For 11 point defects in crystals that contain indium, the maximum atomic spin moment and substitution energy were calculated with r2SCAN+D3(BJ)-ATM using the unnamed plane-wave code. The results are given in the table below.

| crystal | crystal structure | defect | max. spin moment of an atom (μB) | substitution energy (eV) |
|---|---|---|---|---|
| In2Si2O7 | Fd-3m | Ga-doped, cell of 44 atoms | 0.10 | 4.7 |
| Al5In2As4P3 | R3m | Sn-doped, cell of 42 atoms | 0.16 | 2.8 |
| MgAlInSe4 | I-4 | Ge-doped, cell of 56 atoms | 0.17 | 2.8 |
| MgInAg2F7 | Imma | Cd-doped, cell of 44 atoms | 0.31 | 2.5 |
| NbInO4 | P2/c | Si-doped, cell of 24 atoms | 0.38 | 0.1 |
| In2Ge2O7 | C2/m | B-doped, cell of 33 atoms | 0.40 | 0.9 |
| InGaZnO4 | R3m | N-doped, cell of 28 atoms | 0.49 | 5.2 |
| Na3InP2O8 | C2/m | N-doped, cell of 42 atoms | 0.56 | 5.0 |
| Ba3In2SeO5 | P4/mmm | P-doped, cell of 44 atoms | 0.74 | 3.3 |
| CuInS2 | I-42d | Nb-doped, cell of 32 atoms | 1.21 | 0.4 |
| InCuSe2 | I-42d | Rh-doped, cell of 32 atoms | 1.24 | 1.6 |

No clear relation between the substitution energy and the maximum atomic spin moment was found in this table. Among these crystals, the maximum atomic spin moment reached its maximum of 1.24 μB for Rh-doped InCuSe2 and its minimum of 0.10 μB for Ga-doped In2Si2O7. Defect energies were calculated for neutral defects, with atoms exchanged with the pure elements.